# Grüneisen parameter and c-axis thermal expansion coefficient at 300 K: results for crystals of two elements

This table holds Grüneisen parameter and c-axis thermal expansion coefficient at 300 K for 8 crystals of two elements. The calculations used PBEsol as implemented in VASP.

\begin{tabular}{lrr}
\hline
crystal & Grüneisen parameter at 300 K & c-axis thermal expansion coefficient at 300 K (×10⁻⁶/K) \\
\hline
CaZn5 (P6/mmm) & 1.87 & 15 \\
InNi (P6/mmm) & 1.71 & 12 \\
Al2Cu (CdI2 type) & 1.96 & 10 \\
TiS (WC type) & 1.46 & 7 \\
WMo2 (I4/mmm) & 1.68 & 5 \\
VP (NiAs type) & 1.45 & 4 \\
Hf2Cd (I4/mmm) & 1.40 & 3 \\
NbN (NiAs type) & 1.65 & 2 \\
\hline
\end{tabular}

The largest Grüneisen parameter is found for Al2Cu (1.96), the smallest Grüneisen parameter for Hf2Cd (1.40). Where the Grüneisen parameter is larger, the c-axis thermal expansion coefficient at 300 K is usually larger too. NbN and VP break the trend. With 1.65, the Grüneisen parameter of NbN is larger than the 1.45 of VP. The c-axis thermal expansion coefficient at 300 K of NbN is smaller, though: 2 ×10⁻⁶/K against 4 ×10⁻⁶/K.